The table contains 17 films that contain titanium together with their surface energy and mean nearest-neighbour distance, which were calculated with PET-OMat-S in UPET.

| crystal | crystal structure | film | surface energy (J/m²) | mean nearest-neighbour distance (Å) |
|---|---|---|---|---|
| TiRuO4(010) | Cmmm | 6.6 Å | 0.453 | 1.89 |
| Ti3MoN2(010) | Imm2 | 4.2 Å | 1.776 | 2.00 |
| ZrTi3N4(010) | C2/m | 7.7 Å | 2.503 | 2.04 |
| Ti2CrN3(010) | Immm | 8.3 Å | 0.850 | 2.04 |
| TiN(001) | rock salt | 10.4 Å | 1.128 | 2.08 |
| TiTaN(100) | Cmmm | 14.0 Å | 2.243 | 2.08 |
| Ti2CN(11-20) | R-3m | 4.5 Å | 3.265 | 2.09 |
| HfTiN(010) | Cmmm | 3.7 Å | 2.349 | 2.11 |
| Zr2TiC3(001) | Immm | 4.9 Å | 3.042 | 2.19 |
| TiSnS4(110) | Imma | 10.0 Å | 0.251 | 2.39 |
| TiAlNi2(110) | Heusler | 8.3 Å | 1.839 | 2.46 |
| TiFe2Mo(110) | P4/mmm | 6.3 Å | 2.425 | 2.50 |
| HfTiSi4(110) | F222 | 6.4 Å | 1.953 | 2.51 |
| TiSe(100) | Pnma | 9.6 Å | 1.118 | 2.53 |
| TiNbCu2(100) | P2/m | 9.6 Å | 1.964 | 2.64 |
| TiMo(010) | Cmmm | 11.6 Å | 1.948 | 2.67 |
| TiAl(11-20) | WC type | 10.1 Å | 1.477 | 2.75 |

No clear relation between surface energy and mean nearest-neighbour distance could be seen in this table. The mean nearest-neighbour distance ranged from 1.89 Å for TiRuO4(010) to 2.75 Å for TiAl(11-20). With a surface energy of 1.128 J/m², TiN(001) was almost level with TiSe(100), which had 1.118 J/m². The mean nearest-neighbour distance of the two, however, was 2.08 Å and 2.53 Å, a clear difference.